Single layers compared by electron affinity, mean nearest-neighbour distance and ionisation energy

For 17 single layers we tabulate the electron affinity, mean nearest-neighbour distance and ionisation energy. These are computed results, obtained with r2SCAN using the unnamed plane-wave code.

| crystal | electron affinity (eV) | mean nearest-neighbour distance (Å) | ionisation energy (eV) |
|---|---|---|---|
| Pb3Bi2Sb4Te12 | 4.3 | 3.0913 | 5.4 |
| Bi2Sb4Te6Se3 | 4.5 | 2.9367 | 5.4 |
| InTe | 3.8 | 2.8233 | 5.6 |
| CdI2 | 3.4 | 2.8165 | 6.6 |
| ZrHfTe2Se2 | 5.0 | 2.7507 | 5.1 |
| MgHgBr4 | 4.8 | 2.7221 | 7.3 |
| MnBr2 | 3.9 | 2.6949 | 6.5 |
| HfTiSi2Te8 | 4.1 | 2.6664 | 4.9 |
| InSe | 4.3 | 2.6509 | 6.2 |
| MoTeSe | 3.9 | 2.6099 | 5.2 |
| Bi2Se2O | 4.1 | 2.5819 | 5.3 |
| AlInSe2 | 3.6 | 2.5528 | 5.5 |
| IrBr3 | 3.9 | 2.4979 | 6.1 |
| Ga3Te2S | 3.5 | 2.4705 | 5.5 |
| Ti2SeS3 | 5.7 | 2.4380 | 5.7 |
| Ta2PdS5 | 5.5 | 2.4352 | 5.7 |
| CoNiO4 | 7.9 | 1.8563 | 8.3 |

In this table there is no clear relation between the ionisation energy and the mean nearest-neighbour distance. The ionisation energy ranges from 4.9 eV for HfTiSi2Te8 up to 8.3 eV for CoNiO4. If we separate out the 7 crystals that contain tellurium, their mean ionisation energy comes to 5.3 eV, compared with 6.3 eV for the rest.